For 10 crystals that contain tin I computed the densities of states near the Fermi level with AM05. The calculations were carried out in VASP, and the table summarizes the results. For the geometries, I used structures relaxed beforehand with a different method, PBEsol. I obtained the mean atomic mass from the chemical formula alone, not from the calculations.

```
crystal,DOS within 0.2 eV of the Fermi level (states/eV per atom),mean atomic mass (u)
Ag3Au3Sn2 (Pm),0.275,144
Ag3Au3Sn2 (P-6m2),0.265,144
CuAuSn2 (Pmma),0.350,124
Ag3Pd3Sn2 (Pm),0.356,110
ZnSnSb2 (P-4m2),0.299,107
Ni3Sn2Sb2 (Cm),0.409,94
Ni3Ag3Sn2 (P4mm),0.611,92
Ni4CuAgSn2 (Pm),0.596,80
Sr2NbSnO6 (P4/mmm),0.416,48
Al2SnPbO6 (Fm-3m),0.476,48
```

- Of the crystals in the table, Ni3Ag3Sn2 has the highest density of states near the Fermi level, 0.611 states/eV per atom, and Ag3Au3Sn2 (P-6m2) has the lowest, 0.265 states/eV per atom.
- Crystals with a higher mean atomic mass tend to have a lower density of states near the Fermi level, although the trend is not strict.
- I find a departure from this tendency in Ni3Ag3Sn2 and Sr2NbSnO6. The mean atomic mass is 92 u for Ni3Ag3Sn2 and 48 u for Sr2NbSnO6, so it is higher for Ni3Ag3Sn2, yet the density of states near the Fermi level of Ni3Ag3Sn2, 0.611 states/eV per atom, is higher than the 0.416 states/eV per atom of Sr2NbSnO6.
- Averaged over the 3 crystals that contain nickel, the density of states near the Fermi level is 0.539 states/eV per atom. For the other crystals the mean is 0.348 states/eV per atom.